Table of crystals of space group Cm that contain oxygen with maximum atomic spin moment and density of states near the Fermi level

Here are 8 crystals of space group Cm that contain oxygen with their maximum atomic spin moment and density of states near the Fermi level. These values come from PBE calculations run in Quantum ESPRESSO. Whether every one of these crystals can be made is a separate question that these calculations do not answer. Some exist only on paper.

```
crystal	max. spin moment of an atom (μB)	DOS within 0.2 eV of the Fermi level (states/eV per atom)
Mn2BiSbO6	3.28	0.1
MgCuO2	0.60	0.7
MnFeAs2O6	3.58	0.3
MnFeSb2O6	3.56	0.3
Y3TiO6	0.33	0.3
FeRuBi2O6	3.53	0.5
BeCu3O4	0.52	0.7
Ti2BiSbO6	0.45	0.3
```

If you compare the maximum atomic spin moment column with the density of states near the Fermi level column, there is no clear pattern between them in this set.